Listed below are the band gaps of 11 crystals of space group C2/m, as calculated with PBE+D3(BJ) in GPAW 26.7.0. The structures used here come from an earlier relaxation with PBEsol. The mean atomic mass is taken from the formula of each crystal rather than from the calculations.

| crystal | band gap (eV) | mean atomic mass (u) |
|---|---|---|
| AgBiO2 | 1.2 | 87.2 |
| AgSbO2 | 1.7 | 65.4 |
| Ga2AsP | 0.4 | 61.3 |
| Ca3PbO4 | 2.6 | 48.9 |
| Lu2Si2O7 | 4.8 | 47.1 |
| ZnSnO3 | 1.8 | 46.4 |
| Zn3As2S2Cl8 | 2.4 | 46.2 |
| Na2ZnSnO4 | 1.7 | 36.8 |
| Li4HgGeO4 | 0.0 | 36.5 |
| Mg5Cd2O7 | 1.7 | 32.7 |
| MgSiO3 | 4.7 | 20.1 |

For these crystals, the band gap and the mean atomic mass appear to be unrelated. The band gap is largest for Lu2Si2O7 (4.8 eV) and smallest for Li4HgGeO4 (0.0 eV).

Bear in mind that some of these crystals exist only on paper, and calculations like these don't show which ones can be made.